Using VASP 6.6.1 with PBE+U, we obtained the formation energy and net spin moment per atom of 11 crystals of four elements, listed below.

| crystal | structure | formation energy (eV/atom) | net moment per atom (μB) |
|---|---|---|---|
| Cs2KMn2F9 | P6_3/mmc | -2.883 | 0.57 |
| Li3Ti4Cr2O13 | C2/m | -2.839 | 0.23 |
| LiVPO4 | Cmcm | -2.656 | 0.00 |
| Li2VCrO4 | C2/c | -2.445 | 0.62 |
| Ca4Mn6WO16 | Fmm2 | -2.353 | 0.00 |
| MnZnBi2O6 | R3 | -1.714 | 0.30 |
| Na3Fe2NiO6 | C2/m | -1.655 | 0.92 |
| Li3Mn5Tl4O12 | C2/m | -1.602 | 0.21 |
| NaLaCo6O8 | Pm-3 | -1.568 | 0.00 |
| Co2SeO4F2 | C2/c | -1.558 | 0.00 |
| Rb5MnFe2O6 | I-42d | -1.555 | 0.86 |

We find no clear connection between the formation energy and the net spin moment per atom in this set. For Co2SeO4F2 and Rb5MnFe2O6, the formation energy is almost the same (-1.558 eV/atom and -1.555 eV/atom), while the net spin moment per atom differs markedly (0.00 μB and 0.86 μB).